The density of states near the Fermi level, change in volume per atom and distance to the site's neighbours of 11 point defects in crystals that contain tantalum are listed in the table below. All values were calculated at the PBE level with VASP.

```
crystal    crystal structure                                             defect  DOS within 0.4 eV of the Fermi level (states/eV per atom)  change in volume (%)  mean distance to neighbours (Å)
HfTaNbC3                I4mm                          W-doped, cell of 30 atoms                                                       0.33                 −0.56                           2.2386
Ta3NbN4                   Pm                                           16.7% Zr                                                       0.32                  2.13                           2.1849
Ta4Zn5                I4/mmm                                           6.67% Ag                                                       0.51                  0.76                           2.9263
Sc3Ta3Cd2              P-4m2                         Zr-doped, cell of 32 atoms                                                       0.94                  0.74                           3.0465
TaC                rock salt                         Cl-doped, cell of 32 atoms                                                       0.30                  3.59                           2.5321
Ta5AuS                 F-43m                          P-doped, cell of 28 atoms                                                       0.59                  0.24                           2.4900
TiTa2C3                P-3m1                          N-doped, cell of 24 atoms                                                       0.34                 −0.36                           2.2243
Ta                       bcc                                           3.12% Hf                                                       1.33                  0.64                           2.9256
TiTa3C4                Pm-3m                                            12.5% W                                                       0.29                  0.06                           2.2373
Ba2HfTaO6             P4/mmm                                            16.7% N                                                       0.00                  1.17                           2.1146
TaAs                 WC type  5.56% C, +1.5% biaxial strain in the (0001) plane                                                       0.26                 −1.14                           2.4244
```

Of all entries, Ta with 3.12% Hf shows the highest density of states near the Fermi level (1.33 states/eV per atom) and Ba2HfTaO6 with 16.7% N the lowest (0.00 states/eV per atom). On the whole, crystals with a higher density of states near the Fermi level are found to have a larger distance to the site's neighbours. An exception is found for Ta3NbN4 with 16.7% Zr and TaAs with 5.56% C. The density of states near the Fermi level of Ta3NbN4 with 16.7% Zr is higher (0.32 states/eV per atom against 0.26 states/eV per atom), yet its distance to the site's neighbours is smaller (2.1849 Å against 2.4244 Å).